The table below gives the work function and density of states near the Fermi level for 17 films with (111) faces, all of them calculated with r2SCAN in GPAW 26.7.0. All calculations start from structures that I relaxed previously with PBEsol.

| crystal | crystal structure | film | work function (eV) | DOS within 0.2 eV of the Fermi level (states/eV per atom) |
|---|---|---|---|---|
| Mo(111) | bcc | 6.3 Å | 3.940 | 0.997 |
| Te(111) | Pm-3m | 3.6 Å | 4.082 | 0.740 |
| Pt2Rh3(111) | – | 11 Å, Pt at the surface | 5.524 | 1.145 |
| Ni3Bi2As4(111) | – | 10 Å, Bi at the surface | 3.968 | 0.625 |
| Au2Rh3(111) | – | 11 Å, Au at the surface | 5.147 | 1.063 |
| ZnGaPt6(111) | – | 9 Å, Ga at the surface | 5.078 | 0.783 |
| W(111) | bcc | 6.4 Å | 4.092 | 0.833 |
| Ta(111) | bcc | 7.6 Å | 3.795 | 1.152 |
| Rh(111) | fcc | 4.4 Å | 5.167 | 1.709 |
| Li3As(111) | Cu3Au type | 11.4 Å | 3.817 | 0.401 |
| CoSi2(111) | fluorite | 18.4 Å | 5.232 | 0.452 |
| Zr(111) | – | 10 Å, Zr at the surface | 4.349 | 1.515 |
| IrSi2(111) | – | 10 Å, Si at the surface | 5.200 | 0.550 |
| NiSi2(111) | – | 12 Å, Si at the surface | 4.641 | 0.275 |
| Cu(111) | fcc | 10.3 Å | 4.849 | 0.298 |
| Cu3Sb2(111) | – | 10 Å, Sb at the surface | 3.510 | 0.329 |
| Au(111) | fcc | 21.2 Å | 5.174 | 0.279 |

The calculated work function is smallest for Cu3Sb2(111), with 3.510 eV, and largest for Pt2Rh3(111), with 5.524 eV. The densities of states near the Fermi level and work functions in the table do not vary together in any evident manner.